### Calculated formation energy, volume per atom and minimum optical phonon frequency for crystals that contain antimony

Logged here are 14 crystals that contain antimony with their formation energy, volume per atom and minimum optical phonon frequency, computed at the PBEsol level using VASP.

```
crystal	structure	formation energy (eV/atom)	volume per atom (Å³)	min. optical phonon at Γ (cm⁻¹)
LiSbS2	Pmmm	-0.4441	22.0	-80.0
In4SbP2N	Pmm2	-0.0138	24.3	38.4
Al3GaSbAs3	Pmm2	-0.2962	24.4	58.1
Al2Ga3Sb2As3	R3m	-0.2215	25.2	37.1
AlGa3Sb2As2	Cm	-0.2031	25.7	46.8
AuSbTe2	R3m	-0.0750	26.4	76.4
SrHfSb2Te2	P4mm	-0.7642	27.6	51.2
Ga4InSb4P	Cm	-0.1206	27.8	34.7
Al4GaSb5	Imm2	-0.1105	29.2	48.4
Al2In3Sb3As2	R3m	-0.1051	29.8	24.6
In4Sb2AsP	R3m	-0.0927	30.6	27.4
RbCdSb	P4/nmm	-0.3845	33.2	35.8
SrCaSbI	Pmmm	-1.2861	34.5	40.8
Sr2SbCl	P3m1	-1.5342	38.5	76.3
```

Minimum optical phonon frequency runs from -80.0 cm⁻¹ for LiSbS2 up to 76.4 cm⁻¹ for AuSbTe2. Minimum optical phonon frequency and formation energy do not appear to be connected in any clear way across these crystals. With a minimum optical phonon frequency of 76.4 cm⁻¹, AuSbTe2 is very near Sr2SbCl at 76.3 cm⁻¹. The formation energy is another matter: -0.0750 eV/atom against -1.5342 eV/atom. Negative frequencies in the phonon table stand for imaginary frequencies, which means the structure is not stable in this form.